# Computed distance to the site's neighbours and change in volume per atom for point defects in crystals that contain carbon

The table lists the distance to the site's neighbours and change in volume per atom of 13 point defects in crystals that contain carbon, all calculated with GFN1-xTB in tblite.

| crystal | crystal structure | defect | mean distance to neighbours (Å) | change in volume (%) |
|---|---|---|---|---|
| SiC7 | P-42m | H-doped, +0.8% biaxial strain in the (001) plane, cell of 32 atoms | 1.711 | -1.328 |
| Si5PbC6 | Cm | P-doped, cell of 24 atoms | 1.913 | -1.190 |
| SiGe6C | P3m1 | P-doped, cell of 32 atoms | 2.402 | -0.970 |
| Ge3C | Cm | 5.56% Al | 2.074 | -0.579 |
| VC | rock salt | N-doped, cell of 32 atoms | 2.058 | -0.302 |
| TiC | rock salt | O-doped, cell of 32 atoms | 2.178 | 0.006 |
| Si3Ge3C2 | R3m | As-doped, cell of 32 atoms | 2.438 | 0.710 |
| Ti2CN | R-3m | 12.5% Zr | 2.206 | 1.197 |
| Si5SnC6 | Pm | Al-doped, cell of 24 atoms | 2.077 | 1.292 |
| GeC | P6_3mc | Sb-doped, cell of 36 atoms | 2.256 | 1.605 |
| Si4SnC5 | P3m1 | Bi-doped, cell of 40 atoms | 2.224 | 1.861 |
| Ti8C5 | R-3m | P-doped, cell of 26 atoms | 2.320 | 4.364 |
| C | R-3m | 6.25% P, +0.5% biaxial strain in the (111) plane | 1.706 | 8.165 |

Across this set, the change in volume per atom does not follow the distance to the site's neighbours in any clear way. The largest change in volume per atom in the table belongs to C with 6.25% P (8.165 %), the smallest to H-doped SiC7 (-1.328 %). Nearly equal in distance to the site's neighbours, at 1.711 Å and 1.706 Å, H-doped SiC7 and C with 6.25% P still differ clearly in change in volume per atom, at -1.328 % and 8.165 %.